Computed volume per atom and effective electron mass, crystals of three elements

The table lists the volume per atom and effective electron mass of 7 crystals of three elements, calculated with PBEsol in Quantum ESPRESSO.

| crystal | structure | volume per atom (Å³) | electron mass (mₑ) |
|---|---|---|---|
| Al3GaO6 | Cm | 9.77 | 0.35 |
| TiWO5 | Pm | 11.86 | 0.66 |
| NaNbO3 | R3c | 11.96 | 0.83 |
| TiGeC2 | P3m1 | 12.41 | 0.66 |
| La2TiO5 | Pnma | 15.18 | 2.07 |
| ZrTiS4 | I-4 | 26.35 | 1.11 |
| ZnCdTe2 | R3m | 31.07 | 0.07 |

ZnCdTe2 has the largest volume per atom in the table, 31.07 Å³. Al3GaO6 has the smallest volume per atom, 9.77 Å³. Here the effective electron mass does not follow the volume per atom in any clear pattern. Those that contain oxygen, 4 in all, average 12.19 Å³ in volume per atom. The remaining crystals average 23.28 Å³.